Below are the minimum direct gap, elastic constant C33 and Debye temperature of 11 crystals of three elements, obtained from r2SCAN calculations in GPAW 26.7.0.

```
crystal	minimum direct gap (eV)	C33 (GPa)	elastic Debye temperature (K)
Cd3Se2S (I-4m2)	1.14	66.57	192.7
ZnCdSe2 (P-4m2)	1.30	78.31	223.7
ZnCd2Te3 (P3m1)	1.19	78.39	179.1
NaSnSb (P6_3mc)	0.59	29.94	192.4
ZnSiP2 (I-42d)	1.56	149.25	521.0
Ga3SbP2 (P3m1)	0.19	157.80	362.9
GaAgSe2 (I-42d)	0.81	67.57	190.5
In2CdTe4 (I-4)	1.35	39.17	160.7
MgZnSe2 (P-6m2)	0.53	66.92	246.2
Ga2BP3 (P3m1)	1.09	250.26	530.6
Zn3HgSe4 (P-4m2)	1.00	83.91	231.5
```

The lowest Debye temperature, 160.7 K, belongs to In2CdTe4, and the highest, 530.6 K, to Ga2BP3. Crystals with a higher Debye temperature tend to have a higher elastic constant C33 as well. The trend does not hold for Cd3Se2S relative to ZnCd2Te3. The Debye temperature is higher for Cd3Se2S (192.7 K) than for ZnCd2Te3 (179.1 K), while the elastic constant C33 is lower for Cd3Se2S (66.57 GPa) than for ZnCd2Te3 (78.39 GPa). A mean Debye temperature of 471.5 K is found for the 3 crystals that contain phosphorus, compared with 202.1 K for all others. With a Debye temperature of 521.0 K, ZnSiP2 nearly matches Ga2BP3 at 530.6 K, yet the elastic constant C33 differs markedly, 149.25 GPa against 250.26 GPa.